Computed Young's modulus, effective electron mass and birefringence for crystals that contain selenium

The table lists the Young's modulus, effective electron mass and birefringence of 6 crystals that contain selenium, all calculated with PBEsol in Quantum ESPRESSO 7.5.

\begin{tabular}{lrrrr}
\hline
crystal & structure & Young's modulus (GPa) & electron mass (mₑ) & birefringence, extraordinary less ordinary index \\
\hline
Mg2GaAgSe4 & I-42m & 44.0 & 0.1 & -0.07 \\
Sr3PbSe4 & Pm-3m & 69.1 & 0.2 & 0.00 \\
RbLiSe & P4/nmm & 35.9 & 0.3 & -0.06 \\
Sr3SeS2 & P-3m1 & 80.7 & 0.4 & 0.00 \\
BaSe & rock salt & 57.5 & 0.4 & 0.00 \\
Ba3SeS2 & P-6m2 & 57.0 & 0.6 & 0.07 \\
\hline
\end{tabular}

At 0.6 mₑ, the effective electron mass of Ba3SeS2 is the largest in the set. That of Mg2GaAgSe4, 0.1 mₑ, is the smallest. Taken over the whole table, a larger effective electron mass is mostly found together with a higher birefringence. The tendency does not hold for Sr3PbSe4 and RbLiSe. Of the two, Sr3PbSe4 has the higher birefringence (0.00 against -0.06), while its effective electron mass is smaller: 0.2 mₑ against 0.3 mₑ.